Computed gap between filled and empty levels and maximum atomic spin moment in point defects in crystals that contain oxygen

For 7 point defects in crystals that contain oxygen, the gap between filled and empty levels and maximum atomic spin moment were calculated with HSE06, using the unnamed plane-wave code. The values are collected below. Structural relaxation was done first, with r2SCAN+rVV10, and the calculations here were run on the resulting structures.

```
crystal  crystal structure                        defect  gap between filled and empty levels (eV)  max. spin moment of an atom (μB)
CuSiO3                Pmma    Sn-doped, cell of 30 atoms                                      3.51                               0.8
HgO                 P3_221    Ni-doped, cell of 24 atoms                                      1.76                               1.7
NiIClO8                 R3     N-doped, cell of 33 atoms                                      2.48                               1.7
SrBi2O4               C2/m    Cd-doped, cell of 28 atoms                                      1.71                               0.7
PdN2O6              P2_1/c    Ge-doped, cell of 36 atoms                                      1.67                               0.5
MoO3                  Pnma                        25% Li                                      2.16                               0.8
MgO              rock salt  Mg vacancy, cell of 53 atoms                                      0.00                               0.2
```

On the whole, the maximum atomic spin moment rises with the gap between filled and empty levels: where the gap between filled and empty levels is larger, the maximum atomic spin moment tends to be larger too. This does not hold for Sn-doped CuSiO3 against Ni-doped HgO. With 3.51 eV its gap between filled and empty levels is larger than the 1.76 eV of Ni-doped HgO, but its maximum atomic spin moment is smaller: 0.8 μB compared with 1.7 μB.